**Survey of surface energy and work function across films that contain platinum**

The table below lists the surface energy and work function of 13 films that contain platinum, calculated with PBEsol in VASP.

| crystal | crystal structure | film | surface energy (J/m²) | work function (eV) |
|---|---|---|---|---|
| Li2Pt(11-20) | P6/mmm | 6.3 Å | 1.07 | 3.812 |
| LaInPt(10-10) | P-62m | 19.8 Å | 1.23 | 2.949 |
| Ga3Pt2(0001) | P-3m1 | 15.8 Å | 1.25 | 4.459 |
| Al2Pt(111) | antifluorite | 3.4 Å | 1.26 | 4.250 |
| PdPtAs4(100) | P-1 | 12.6 Å | 1.34 | 4.816 |
| La2Al6AuPt(010) | Cm | 6.5 Å | 1.45 | 4.001 |
| Al3Ni2Pt(100) | Cmmm | 6.2 Å | 1.60 | 4.822 |
| AuPt(11-20) | R-3m | 5.6 Å | 1.84 | 5.364 |
| Cu5Pt(10-10) | P-3m1 | 4.5 Å | 1.85 | 4.808 |
| Zr2NiPt(010) | Amm2 | 10.1 Å | 2.04 | 3.799 |
| PtRh(10-10) | R-3m | 5.5 Å | 2.40 | 5.275 |
| CoPt(11-20) | WC type | 5.4 Å | 2.43 | 5.049 |
| PtO2(001) | Pnnm | 4.7 Å | 2.54 | 5.574 |

The data suggest a general tendency: where the surface energy is higher, the work function is usually larger too. One departure from the trend concerns Zr2NiPt(010) and PdPtAs4(100). With 2.04 J/m² against 1.34 J/m², Zr2NiPt(010) has the higher surface energy, but its work function (3.799 eV) is smaller than that of PdPtAs4(100) (4.816 eV). Among the crystals in the table, PtO2(001) has the highest surface energy, at 2.54 J/m², and Li2Pt(11-20) has the lowest surface energy, at 1.07 J/m².